# Crystals that contain selenium: minimum direct gap, effective hole mass and effective electron mass

Below are minimum direct gap, effective hole mass and effective electron mass of 14 crystals that contain selenium, calculated with GLLB-SC using GPAW. All structures had been relaxed with r2SCAN before these runs.

```
crystal         structure  minimum direct gap (eV)  hole mass (mₑ)  electron mass (mₑ)
Zn2CdHg3Se3S3        P31m                    0.811            0.19                0.07
ZnCd2Te2Se           Imm2                    1.201            0.20                0.09
Mg2Cd3Hg3Se8         P222                    1.244            0.25                0.10
ZnCdSe2              P3m1                    1.513            0.31                0.10
MgZnTeSe             P3m1                    1.197            0.45                0.14
Mg3Zn3Cd2Se8         Cmm2                    2.804            0.42                0.17
BeCd2SeS2            P3m1                    2.007            0.41                0.19
Mg3Zn2CdSe3S3        P31m                    3.186            0.41                0.19
Ge2Bi2Se5              Cm                    0.971            0.48                0.20
Mg4TeSe3            P-43m                    4.269            0.58                0.28
SnSeS          I2_12_12_1                    3.002            0.68                0.34
Ca2MgSe3            P-3m1                    4.814            0.52                0.43
HfSnTe2Se2             C2                    1.133            0.72                0.52
BePb2SeS2            P3m1                    2.298            0.68                0.66
```

The effective electron mass ranges from 0.07 mₑ for Zn2CdHg3Se3S3 to 0.66 mₑ for BePb2SeS2. A larger effective hole mass usually goes with a larger effective electron mass. Compare MgZnTeSe and BeCd2SeS2: the effective hole mass of MgZnTeSe is larger (0.45 mₑ against 0.41 mₑ), while its effective electron mass is smaller (0.14 mₑ against 0.19 mₑ). Mean effective electron mass: 0.13 mₑ for the 7 crystals that contain cadmium, 0.37 mₑ for the others.

Some of these crystals exist only on paper, and calculations of this kind can't show which of them can be made.